**Computed density and band gap of crystals that contain zinc**

We calculated density and band gap for 17 crystals that contain zinc with AM05 in VASP 6.6.1, and the results are collected in the table below.

| crystal | density (g/cm³) | band gap (eV) |
|---|---|---|
| ZnPt3 (Cu3Au type) | 18.7 | 0.00 |
| ZnWPb2O6 (Fm-3m) | 10.0 | 2.48 |
| Mn2ZnNi (P4/mmm) | 7.9 | 0.00 |
| Ba2ZnWO6 (Fm-3m) | 7.7 | 2.87 |
| ZnCdO2 (R-3m) | 7.7 | 0.00 |
| ZnCdO2 (P4/mmm) | 7.5 | 0.00 |
| Y3Zn2Au (P4/mmm) | 7.5 | 0.00 |
| Ti2ZnPd (P4/mmm) | 7.4 | 0.00 |
| ZnGa4 (P4/nbm) | 6.5 | 0.00 |
| Zn3SnO4 (P3m1) | 5.9 | 0.00 |
| ZnTe (P6_3mc) | 5.7 | 1.28 |
| ZnO (zinc blende) | 5.7 | 0.69 |
| MgZnSe2 (P4/mmm) | 5.3 | 0.00 |
| Mg2Zn3CdO6 (P31m) | 5.0 | 1.29 |
| CdZnS2 (R3m) | 4.5 | 1.37 |
| SrZnAl2As (P3m1) | 4.1 | 0.00 |
| MgZnSi (half-Heusler) | 3.5 | 0.00 |

We could not find any clear link between density and band gap in these results. If we split the table, the 3 crystals that contain magnesium come to 4.6 g/cm³ on average for density, and the remaining ones to 7.6 g/cm³. For density, the range runs from 3.5 g/cm³ for MgZnSi up to 18.7 g/cm³ for ZnPt3.

These results say nothing about whether each crystal can be made. A few of them exist only on paper.